The table below covers 9 crystals that contain zirconium and gives the Young's modulus, volume per atom and elastic constant C44 of each. SevenNet-0+D3(BJ) calculations in SevenNet 0.13.0 supply every value.

| crystal | structure | Young's modulus (GPa) | volume per atom (Å³) | C44 (GPa) |
|---|---|---|---|---|
| ZrCdO3 | R3c | 162 | 13.290 | 64.2 |
| Zr3HfS8 | I-42m | 44 | 20.114 | 5.2 |
| SrZrI2O2 | P4mm | 58 | 22.629 | 13.4 |
| BaZrI2O2 | P4mm | 49 | 23.996 | 9.6 |
| ZrSeS | P3m1 | 56 | 22.836 | 12.4 |
| Sc4ZrTi2O12 | R-3 | 217 | 11.325 | 106.4 |
| ZrPdGe | half-Heusler | 52 | 18.968 | 22.4 |
| ZrHfS4 | I-4m2 | 79 | 22.273 | 18.7 |
| Ba3ZrHf2O9 | P-3m1 | 245 | 14.783 | 104.7 |

As a rule, though not without exceptions, the volume per atom is smaller where the elastic constant C44 is higher. SrZrI2O2 and Zr3HfS8 run against this tendency: SrZrI2O2 has the higher elastic constant C44 (13.4 GPa against 5.2 GPa), yet its volume per atom is larger (22.629 Å³ against 20.114 Å³). The mean volume per atom is 21.741 Å³ among the 3 crystals that contain sulfur and 17.498 Å³ among the others. At 23.996 Å³, the volume per atom of BaZrI2O2 is the largest in the table. Sc4ZrTi2O12 sits at the other end with 11.325 Å³.

Calculations of this kind cannot tell whether every crystal here can be made. Some of them exist only on paper.